A worked example: net spin moment per atom, density of states near the Fermi level and Fermi velocity in crystals that contain platinum

We calculated the net spin moment per atom, density of states near the Fermi level and Fermi velocity of 13 crystals that contain platinum with r2SCAN+rVV10, running the calculations in VASP 6.6.1. The table gathers the results. The geometry of each crystal comes from an earlier relaxation with PBEsol, a separate method. Unlike the other values, the mean atomic mass is simply worked out from the formula of each crystal.

\begin{tabular}{lrrrr}
\hline
crystal & mean atomic mass (u) & net moment per atom (μB) & DOS within 0.2 eV of the Fermi level (states/eV per atom) & mean Fermi velocity (×10⁵ m/s) \\
\hline
NiCuPt (half-Heusler) & 105.8 & 0.3 & 1.06 & 2.26 \\
Ni2Pt (Immm) & 104.2 & 0.7 & 1.13 & 3.31 \\
CoNiPt2 (Cm) & 126.9 & 0.9 & 0.91 & 3.35 \\
CoNi2Pt (R-3m) & 92.8 & 0.9 & 1.05 & 3.52 \\
AlFePtRh (Pmmm) & 95.2 & 1.0 & 0.61 & 3.33 \\
MnGaAgPt (F-43m) & 106.9 & 1.0 & 0.36 & 8.57 \\
MnAgPtSn (F-43m) & 119.1 & 1.1 & 0.32 & 7.54 \\
FeNiPdPt (P2/m) & 104.0 & 1.2 & 0.81 & 3.52 \\
Co2NiPt (Cmmm) & 92.9 & 1.2 & 0.75 & 4.09 \\
Co2NiPt (I4/mmm) & 92.9 & 1.2 & 0.73 & 4.28 \\
FePt (R-3m) & 125.5 & 1.6 & 0.71 & 4.91 \\
Fe2NiPt (Cmmm) & 91.4 & 1.7 & 0.58 & 4.91 \\
Fe2PdPt (Pmmm) & 103.3 & 1.7 & 0.59 & 4.94 \\
\hline
\end{tabular}

As a rough rule, crystals with a higher Fermi velocity also tend to have a larger net spin moment per atom. Not every pair follows this rule. MnGaAgPt has a higher Fermi velocity than FeNiPdPt (8.57 ×10⁵ m/s against 3.52 ×10⁵ m/s), yet its net spin moment per atom is smaller: 1.0 μB against 1.2 μB. If we take only the crystals that contain iron, there are 5 of them, and their mean net spin moment per atom is 1.4 μB. The remaining ones come to 0.9 μB.

Calculations like these do not tell us whether all of these crystals can actually be made. Some of them exist only on paper.